**Computed Fermi velocity and net spin moment per atom, crystals that contain tin**

The table lists the Fermi velocity and net spin moment per atom of 6 crystals that contain tin, calculated with PBEsol in VASP.

```
crystal   structure  mean Fermi velocity (×10⁵ m/s)  net moment per atom (μB)
CuSnO2         I4mm                            3.15                       0.0
CoNiCuSn      F-43m                            3.51                       0.1
CoCu2Sn        P4mm                            3.91                       0.2
Ni2MoSn     Heusler                            2.29                       0.3
Co2AuSn      P4/mmm                            2.04                       0.3
MnNi2Sn     Heusler                            4.39                       1.0
```

- In this table, the Fermi velocity and the net spin moment per atom show no clear relation.
- Averaged over the 3 crystals that contain copper, the net spin moment per atom is 0.1 μB. Over the remaining crystals it is 0.5 μB.
- MnNi2Sn has the largest net spin moment per atom in the table, 1.0 μB, and CuSnO2 the smallest, 0.0 μB.